The minimum direct gap, extinction coefficient at 193 nm, refractive index at 193 nm and refractive index at 589 nm of crystals that contain oxygen, as calculated

For 10 crystals that contain oxygen, the minimum direct gap, extinction coefficient at 193 nm, refractive index at 193 nm and refractive index at 589 nm were calculated with TASK, using VASP, and are collected in the following table. The crystal structures had been relaxed with HSE06 before these calculations were made.

| crystal | structure | minimum direct gap (eV) | extinction coefficient at 193 nm | refractive index at 193 nm | refractive index at 589 nm |
|---|---|---|---|---|---|
| Mg5ZnO6 | P-6m2 | 4.7 | 0.145 | 1.73 | 1.6 |
| Mg5CdO6 | P-6m2 | 3.2 | 0.146 | 1.74 | 1.6 |
| BaO | NiAs type | 4.0 | 0.590 | 2.29 | 1.9 |
| MgSiO3 | R-3 | 9.0 | 0.000 | 1.70 | 1.6 |
| Mg5HgO6 | P-6m2 | 0.7 | 0.179 | 1.79 | 1.6 |
| PbTiO3 | P4mm | 4.0 | 1.001 | 2.50 | 2.3 |
| Ca2GeO4 | I4/mmm | 5.5 | 0.154 | 2.14 | 1.8 |
| Ba2TaBiO6 | C2/m | 3.5 | 1.317 | 2.64 | 2.2 |
| Ba2SnO4 | I4/mmm | 4.7 | 0.317 | 2.24 | 1.9 |
| MgSiO3 | Cmcm | 7.6 | 0.000 | 1.76 | 1.7 |

Of all crystals listed, Ba2TaBiO6 has the highest refractive index at 193 nm, at 2.64, and MgSiO3 (R-3) the lowest, at 1.70. A tendency can be seen for the refractive index at 193 nm to be higher where the extinction coefficient at 193 nm is higher. This does not hold for Mg5ZnO6 and MgSiO3 (Cmcm). The extinction coefficient at 193 nm of Mg5ZnO6 is higher (0.145 against 0.000), but its refractive index at 193 nm is lower, at 1.73 against 1.76. A mean refractive index at 193 nm of 1.74 is found for the 5 crystals that contain magnesium, compared with 2.36 for the rest.